Using GPAW 26.7.0 at the r2SCAN level, we calculated the effective electron mass and band gap of 8 crystals of two elements. The results are tabulated below. The geometries used here were obtained from an earlier relaxation with rev-vdW-DF2.

```
crystal  structure  electron mass (mₑ)  band gap (eV)
BN             R3m               0.497            4.6
BN        P6_3/mmc               0.542            4.1
WS2       P6_3/mmc               0.532            1.1
WSe2      P6_3/mmc               0.485            1.1
PbSe          Cmcm               0.147            1.1
SiC       P6_3/mmc               0.196            1.0
GeC       P6_3/mmc               0.126            0.6
SnSe          Cmcm               0.198            0.4
```

The band gap and the effective electron mass broadly move together: crystals with a larger band gap mostly show a larger effective electron mass. Compare PbSe with SnSe: the former has the larger band gap, at 1.1 eV against 0.4 eV, but its effective electron mass of 0.147 mₑ is smaller than the 0.198 mₑ of SnSe. Averaged over the 3 crystals that contain selenium, the band gap is 0.9 eV. The remaining crystals average 2.3 eV. The largest band gap in the table belongs to BN (R3m), at 4.6 eV, and the smallest to SnSe, at 0.4 eV.